This table collects calculated densities of states near the Fermi level for 10 crystals that contain zirconium, obtained with SCAN as implemented in VASP. Structural relaxation preceded the calculations and was done with r2SCAN. Unlike the other columns, the mean atomic mass follows from the formula alone and was not calculated.

| crystal | structure | DOS within 0.2 eV of the Fermi level (states/eV per atom) | mean atomic mass (u) |
|---|---|---|---|
| ZrTaVSi6 | P2 | 0.25 | 54.63 |
| Zr2Ti3N5 | C2/m | 0.40 | 39.61 |
| Zr3CN2 | Immm | 0.27 | 52.28 |
| ZrNi2PtSi4 | Pm | 0.38 | 64.50 |
| Zr3W2N5 | P-6m2 | 0.25 | 71.14 |
| Zr3Hf2N5 | I4/mmm | 0.31 | 70.07 |
| ZrNbGe2O6 | Amm2 | 0.35 | 42.54 |
| ZrMoS4 | Cmmm | 0.76 | 52.57 |
| Zr4TiN5 | R-3m | 0.34 | 48.28 |
| ZrRuPb2O6 | Fm-3m | 0.61 | 70.27 |

Between mean atomic mass and density of states near the Fermi level, the table shows no evident trend. The 5 crystals that contain nitrogen have a mean density of states near the Fermi level of 0.31 states/eV per atom, while the others average 0.47 states/eV per atom. For Zr3Hf2N5 and ZrRuPb2O6, the mean atomic mass is nearly identical (70.07 u, 70.27 u), while the density of states near the Fermi level is 0.31 states/eV per atom and 0.61 states/eV per atom respectively.